**Computed transverse speed of sound and minimum optical phonon frequency for crystals of space group P6_3mc**

For 14 crystals of space group P6_3mc, the transverse speed of sound and minimum optical phonon frequency given here were obtained from PET-OMAD-S calculations carried out with UPET.

| crystal | transverse speed of sound (km/s) | min. optical phonon at Γ (cm⁻¹) |
|---|---|---|
| LiLaGe | 2.4 | 73.4 |
| Mg2Pt3O8 | 2.6 | 62.5 |
| NbInC2 | 2.5 | 56.0 |
| ZnS | 2.9 | 55.9 |
| TaGaC2 | 2.6 | 55.2 |
| KSnP | 2.2 | 40.0 |
| KSnAs | 1.9 | 36.5 |
| KSnSb | 1.7 | 32.4 |
| CdS | 1.8 | 32.4 |
| NaSnAs | 1.9 | 32.4 |
| KSnBi | 1.4 | 26.8 |
| ZnHgS2 | 1.9 | 26.1 |
| MgHgS2 | 1.7 | 21.6 |
| HgS | 1.3 | 18.3 |

There is a general tendency for the minimum optical phonon frequency to be higher in crystals whose transverse speed of sound is higher. ZnS and LiLaGe go against this: ZnS has the higher transverse speed of sound of the two (2.9 km/s against 2.4 km/s), yet its minimum optical phonon frequency is lower (55.9 cm⁻¹ against 73.4 cm⁻¹). The minimum optical phonon frequency is highest for LiLaGe, at 73.4 cm⁻¹, and lowest for HgS, at 18.3 cm⁻¹.